We calculated the densities of states near the Fermi level of 15 crystals of space group I4/m with PBEsol in CP2K 2026.2. The table collects the results. All crystal structures were relaxed beforehand with r2SCAN. Mean atomic masses are obtained from the formulas alone and are not results of the calculations.

| crystal | mean atomic mass (u) | DOS within 0.2 eV of the Fermi level (states/eV per atom) |
|---|---|---|
| Hf5Te4 | 155.87 | 0.550 |
| Y5AuTe4 | 115.19 | 0.386 |
| BaPt4Si4 | 114.44 | 0.265 |
| Zr5Te4 | 107.39 | 0.620 |
| Cu4W | 87.60 | 0.689 |
| ZrHf4N5 | 87.52 | 0.302 |
| Ni4W | 83.72 | 0.931 |
| Ti5Se4 | 61.69 | 0.748 |
| Zr4HfN5 | 61.34 | 0.339 |
| Sr2ZrTaO6 | 54.34 | 0.207 |
| Sr2CuWO6 | 51.86 | 0.298 |
| Sr2RuSnO6 | 49.10 | 0.405 |
| Sr2ZrNbO6 | 45.54 | 0.228 |
| HfTi4N5 | 44.00 | 0.443 |
| Ca2NbSnO6 | 38.78 | 0.672 |

Across the table, the mean atomic mass gives no clear indication of the density of states near the Fermi level. A pair with similar mean atomic mass but clearly different density of states near the Fermi level is Ti5Se4 (61.69 u, 0.748 states/eV per atom) and Zr4HfN5 (61.34 u, 0.339 states/eV per atom). Whether every crystal listed can be synthesized is not established by these calculations. Some are known only on paper.